# Elastic constant C12, elastic constant C44, elastic constant C11 and volume per atom of crystals of space group P-6m2

The table lists 17 crystals of space group P-6m2 with their elastic constant C12, elastic constant C44, elastic constant C11 and volume per atom. Every value comes from my PET-OMAD-S calculations in UPET 0.3.1.

```
crystal     C12 (GPa)  C44 (GPa)  C11 (GPa)  volume per atom (Å³)
W3MoN4          220.4      82.35      527.7                  10.0
VWN2            190.7     184.43      573.0                   9.3
PtRu5           186.7     125.17      546.5                  13.6
Al3Cu3Ir2       174.2      22.35      250.5                  14.3
Al6RhIr         151.6      35.97      235.0                  14.3
TaNb5C6         148.8      71.82      428.1                  11.3
Zr2TiNb3        130.7       1.40      166.3                  18.7
Mo2AsP          118.8     147.31      278.1                  14.9
TiAlWC           99.7     127.57      302.4                  13.2
Pd2SnBi          95.6      47.25      121.0                  20.9
Mo2SbAs          94.5     138.72      222.6                  17.3
Al5Hg            89.8       5.50       79.2                  17.5
Ti6ZnSn          80.2      68.13      200.1                  16.6
Cd3Sn3B2C2       74.9      25.03      144.5                  17.5
Cu2BiSb          65.7      36.39      118.3                  19.8
Na2LiCuSe2       38.5      16.14       97.6                  19.7
K2Be2AsP         24.7      22.13      127.7                  21.2
```

I get the highest elastic constant C44 for VWN2 (184.43 GPa) and the lowest elastic constant C44 for Zr2TiNb3 (1.40 GPa). I see a general trend: a higher elastic constant C11 usually comes with a higher elastic constant C44.

An exception I noticed is Al3Cu3Ir2: its elastic constant C11 of 250.5 GPa is above the 121.0 GPa of Pd2SnBi, but its elastic constant C44, 22.35 GPa, is lower than the 47.25 GPa I get for Pd2SnBi. A further case is TaNb5C6 compared with Mo2SbAs. With 428.1 GPa against 222.6 GPa, TaNb5C6 has a higher elastic constant C11, though its elastic constant C44 is lower, at 71.82 GPa for TaNb5C6 and 138.72 GPa for Mo2SbAs.

Whether all these crystals can be made is not something these calculations reveal, and some of them exist only on paper.